Calculated volume per atom and formation energy for crystals of four elements

This memo covers 11 crystals of four elements. For each one the table gives volume per atom and formation energy, as calculated with PBE in the unnamed plane-wave code.

```
crystal             volume per atom (Å³)  formation energy (eV/atom)
K2NaAlP2 (Ibam)                   25.765                     -0.5734
AlIn3P2N2 (Ima2)                  19.445                     -0.1155
Al4As2PN (Cm)                     18.916                     -0.5456
In2Au6PdBi (P3m1)                 21.986                     -0.0709
Ba3CaZn2N4 (Amm2)                 21.489                     -0.4490
ScGaInSb3 (I4mm)                  27.445                     -0.2451
La2MoN2O2 (P-6m2)                 15.364                     -1.6086
ZrGeSn2O8 (I-4)                   11.283                     -1.9627
TiNbSiGe (Cm)                     15.974                     -0.4119
Sc2AlRuO6 (I4/m)                  10.394                     -2.3473
MgCu2SiS4 (Pmn2_1)                19.063                     -0.7181
```

ScGaInSb3 comes out on top for volume per atom with 27.445 Å³, while Sc2AlRuO6 sits at the bottom with 10.394 Å³. Sorting by volume per atom mostly sorts by formation energy as well: crystals with a larger volume per atom generally show a higher formation energy.

K2NaAlP2 and AlIn3P2N2 are a case where it does not hold. K2NaAlP2 has 25.765 Å³ for volume per atom and AlIn3P2N2 has 19.445 Å³, yet the formation energy of K2NaAlP2 is lower, at -0.5734 eV/atom against -0.1155 eV/atom. If we split the table, the 3 crystals that contain oxygen come to 12.347 Å³ on average for volume per atom, and the remaining ones to 21.260 Å³.